## Computed minimum direct gaps across crystals of two elements

Calculations with AM05 in ABINIT provided the minimum direct gaps of 14 crystals of two elements, which are summarized in the table below. Structural relaxation had been done separately, with PBE, prior to the calculations reported here. Only the mean atomic mass is not a calculated quantity here. It is fixed by the formula.

```
crystal               minimum direct gap (eV)  mean atomic mass (u)
HfO2 (I4_1/amd)                          4.65                  70.2
ZrO2 (I4_1/amd)                          4.06                  41.1
AlN (wurtzite)                           3.98                  20.5
TiO2 (P3_121)                            3.41                  26.6
TiO2 (P6_222)                            3.41                  26.6
GeO2 (P4_12_12)                          3.27                  34.9
SiC (P3m1)                               2.83                  20.0
TiO2 (I4_1/amd)                          2.42                  26.6
K2Te (antifluorite)                      2.27                  68.6
Rb2Te (antifluorite)                     2.16                  99.5
Na2Te (antifluorite)                     2.08                  57.9
TiO2 (rutile)                            1.84                  26.6
GaN (wurtzite)                           1.74                  41.9
CrSi2 (P6_422)                           0.48                  36.1
```

At the upper end of the minimum direct gap column stands HfO2 with 4.65 eV. At the lower end stands CrSi2 with 0.48 eV. No clear connection between the minimum direct gap and the mean atomic mass can be seen in these data.